The table covers 10 crystals with the antifluorite structure. Each row gives density, minimum optical phonon frequency and lattice parameter a as calculated with PBEsol, using GPAW.

| crystal | density (g/cm³) | min. optical phonon at Γ (cm⁻¹) | a (Å) |
|---|---|---|---|
| Li2Sn | 3.22 | 282 | 6.494 |
| Mg2Sn | 3.64 | 192 | 6.735 |
| Zn2Si | 5.36 | 138 | 5.817 |
| Mg2Pb | 5.36 | 174 | 6.818 |
| Zn2C | 7.03 | 210 | 5.129 |
| In2Cu | 7.99 | 124 | 6.247 |
| Cd2C | 8.21 | 143 | 5.766 |
| Cd2Pb | 8.56 | 78 | 6.946 |
| Ga2Pt | 10.67 | 169 | 5.930 |
| Pt2P | 15.08 | 125 | 5.703 |

Crystals with a higher minimum optical phonon frequency mostly have a lower density, though not without exception. Against this tendency, Ga2Pt has a higher minimum optical phonon frequency than In2Cu (169 cm⁻¹ against 124 cm⁻¹) and yet a higher density (10.67 g/cm³ against 7.99 g/cm³). Of all the crystals here, Pt2P comes out with the highest density (15.08 g/cm³), while Li2Sn has the lowest (3.22 g/cm³). In2Cu has a density of 7.99 g/cm³ and Pt2P one of 15.08 g/cm³, although their minimum optical phonon frequency is almost the same (124 cm⁻¹ and 125 cm⁻¹).